Calculated shear modulus, bulk modulus and Debye temperature for crystals that contain bismuth

The shear modulus, bulk modulus and Debye temperature in this table come from PBEsol calculations in the unnamed plane-wave code and cover 14 crystals that contain bismuth.

| crystal | shear modulus (GPa) | bulk modulus (GPa) | elastic Debye temperature (K) |
|---|---|---|---|
| NaBiO3 (R3c) | 57.57 | 99.7 | 400.7 |
| Bi2SeO6 (Ccce) | 43.71 | 114.1 | 326.8 |
| V2Fe2BiSb (P-4m2) | 44.37 | 167.2 | 289.9 |
| CaCuBi (half-Heusler) | 34.27 | 54.8 | 249.1 |
| LiBiPCl (Pmn2_1) | 18.80 | 30.3 | 222.8 |
| AlIn2BiAs2 (Cm) | 23.84 | 51.3 | 218.1 |
| Ba2SrCaAg4Bi4 (C2/m) | 24.74 | 41.1 | 190.0 |
| LaBi (rock salt) | 28.28 | 52.9 | 187.8 |
| AlCdBiTe (R3m) | 18.25 | 41.8 | 181.2 |
| AlGa2Cd3Bi3Te3 (Cm) | 18.06 | 41.2 | 175.0 |
| LiIn2BiSeS (Imm2) | 13.29 | 33.2 | 170.7 |
| Bi3Sb (Pm) | 17.29 | 39.9 | 141.0 |
| Bi2Se3 (P-3m1) | 12.62 | 26.6 | 140.4 |
| Tl3BiSe3 (R3m) | 8.50 | 22.9 | 108.0 |

Bulk modulus ranges from 22.9 GPa for Tl3BiSe3 up to 167.2 GPa for V2Fe2BiSb. As a rule, the higher the shear modulus, the higher the bulk modulus, although the trend is not strict.

One exception is LiBiPCl: its shear modulus is higher than that of AlGa2Cd3Bi3Te3 (18.80 GPa against 18.06 GPa), yet its bulk modulus is lower (30.3 GPa against 41.2 GPa). I also found Ba2SrCaAg4Bi4 and AlCdBiTe going against it. With 24.74 GPa against 18.25 GPa, Ba2SrCaAg4Bi4 has a higher shear modulus than AlCdBiTe, while its bulk modulus of 41.1 GPa is lower than that of AlCdBiTe, which is 41.8 GPa.

I can't tell from these calculations whether all of the crystals can be made. Some of them have so far only been described on paper.